Listed are 10 crystals that contain vanadium with their mean nearest-neighbour distance and density, as calculated with r2SCAN in the unnamed plane-wave code. The mean atomic mass column follows directly from each formula and was not calculated.

```
crystal	structure	mean nearest-neighbour distance (Å)	mean atomic mass (u)	density (g/cm³)
VMo7C4	P3m1	2.084	64	8.69
HfVB2	Pmn2_1	2.078	63	9.52
V12AlSn3	Fm-3	2.462	62	7.00
VZn3	Fmmm	2.638	62	7.26
VWSn2S8	C2/m	2.416	61	4.54
Ta2V3MoC6	P3m1	2.132	57	9.51
Ta2NbVO10	Pm	1.826	48	5.88
V3MoC2	P-3m1	2.036	45	6.74
TaVMoO8	P1	1.765	41	5.12
V2MnCdO7	C2	1.789	35	4.35
```

VZn3 has the largest mean nearest-neighbour distance in the table, 2.638 Å. The smallest mean nearest-neighbour distance, 1.765 Å, belongs to TaVMoO8. Crystals with a higher mean atomic mass mostly have a larger mean nearest-neighbour distance.

One exception is HfVB2 compared with VWSn2S8: its mean atomic mass is higher (63 u against 61 u), but its mean nearest-neighbour distance is smaller (2.078 Å against 2.416 Å). The mean atomic mass is higher for VMo7C4 (64 u) than for V12AlSn3 (62 u), but the mean nearest-neighbour distance is smaller for VMo7C4 (2.084 Å) than for V12AlSn3 (2.462 Å), so this pair is another exception. For HfVB2 and VZn3, the mean atomic mass is nearly equal (63 u, 62 u), whereas the mean nearest-neighbour distance is clearly not (2.078 Å, 2.638 Å).